We calculate the band gaps of 6 crystals that contain iodine with revTPSS in VASP 6.6.1, and the following table reports the results. Before these calculations, we relax the crystal structures with PBEsol. The column of mean atomic masses follows from the formulas and owes nothing to the calculations.

```
crystal           band gap (eV)  mean atomic mass (u)
CsCu2I3 (Cmcm)            2.423                 106.8
CsPbIBr2 (Amm2)           1.714                 125.4
YBi2IO4 (P4/mmm)          1.530                  87.2
RbGeI2Br (Cm)             0.819                  98.4
SrHfI2 (P-3m1)            0.000                 130.0
BaZrPI (R3m)              0.000                  96.6
```

The band gap does not follow the mean atomic mass in any evident way here.